# Crystals of space group I-42d that contain sulfur: volume per atom, lattice parameter c and density

Using CP2K with LDA, we computed the volume per atom, lattice parameter c and density of 8 crystals of space group I-42d that contain sulfur. The table summarizes the results.

| crystal | volume per atom (Å³) | c (Å) | density (g/cm³) |
|---|---|---|---|
| CuBS2 | 13.5 | 8.98 | 4.26 |
| CuInS2 | 20.3 | 10.95 | 4.96 |
| AlCuS2 | 17.6 | 10.37 | 3.65 |
| SnS2 | 25.0 | 10.34 | 4.04 |
| InAgS2 | 23.3 | 11.27 | 5.11 |
| GaCuS2 | 17.9 | 10.41 | 4.59 |
| AgGaS2 | 20.5 | 10.45 | 4.90 |
| GeS2 | 21.7 | 9.17 | 3.49 |

Broadly, a larger lattice parameter c goes with a higher density in this set. Despite a lattice parameter c of 10.37 Å, larger than the 8.98 Å of CuBS2, AlCuS2 has a density of 3.65 g/cm³, which is lower than the 4.26 g/cm³ of CuBS2.